Point defects in crystals that contain nickel: maximum atomic spin moment and maximum gap near the Fermi level

For 7 point defects in crystals that contain nickel, maximum atomic spin moment and maximum gap near the Fermi level were calculated with PBE using Quantum ESPRESSO. The results are tabulated below.

| crystal | crystal structure | defect | max. spin moment of an atom (μB) | max. gap near the Fermi level (eV) |
|---|---|---|---|---|
| Cs2MnNiI6 | P-3m1 | I vacancy, cell of 29 atoms | 4.323 | 0.607 |
| Ni2SiO4 | spinel | Si-on-Ni antisite, cell of 28 atoms | 1.475 | 0.251 |
| CoNiF4 | Cmmm | Co-on-Ni antisite, cell of 24 atoms | 2.523 | 0.469 |
| Ti2MnNiO6 | R3 | Cu-doped, cell of 40 atoms | 3.788 | 0.341 |
| Ti3NiO6 | R3 | 8.33% N | 1.108 | 0.233 |
| Ni3TeO6 | R3 | Li-doped, cell of 40 atoms | 1.484 | 0.475 |
| NiAs2O6 | P-31m | Ni-on-As antisite, cell of 27 atoms | 1.645 | 0.519 |

The maximum gap near the Fermi level and the maximum atomic spin moment largely follow each other: a larger maximum gap near the Fermi level usually comes with a larger maximum atomic spin moment. An exception: the maximum gap near the Fermi level of Li-doped Ni3TeO6 is larger than that of Cu-doped Ti2MnNiO6 (0.475 eV against 0.341 eV), whereas its maximum atomic spin moment is smaller (1.484 μB against 3.788 μB). Of the crystals listed, the I vacancy in Cs2MnNiI6 has the largest maximum atomic spin moment (4.323 μB) and Ti3NiO6 with 8.33% N the smallest maximum atomic spin moment (1.108 μB).